We calculated the lattice parameter a and density of states near the Fermi level of 6 crystals of space group Imma that contain tin with PBE, using VASP 6.6.1, and collect the results here.

| crystal | a (Å) | DOS within 0.2 eV of the Fermi level (states/eV per atom) |
|---|---|---|
| LuAlSn | 5.42 | 0.4 |
| LuInSn | 5.82 | 0.5 |
| Si2Sn | 4.07 | 0.1 |
| YZnSn | 5.51 | 0.6 |
| SiSn2 | 4.37 | 0.1 |
| Sn | 5.72 | 0.5 |

The lattice parameter a and the density of states near the Fermi level tend to move in the same direction here, so crystals with a larger lattice parameter a generally have a higher density of states near the Fermi level. One exception is LuInSn, with a lattice parameter a of 5.82 Å and a density of states near the Fermi level of 0.5 states/eV per atom, compared with YZnSn, with a lattice parameter a of 5.51 Å and a density of states near the Fermi level of 0.6 states/eV per atom. Its lattice parameter a is larger, but its density of states near the Fermi level is lower.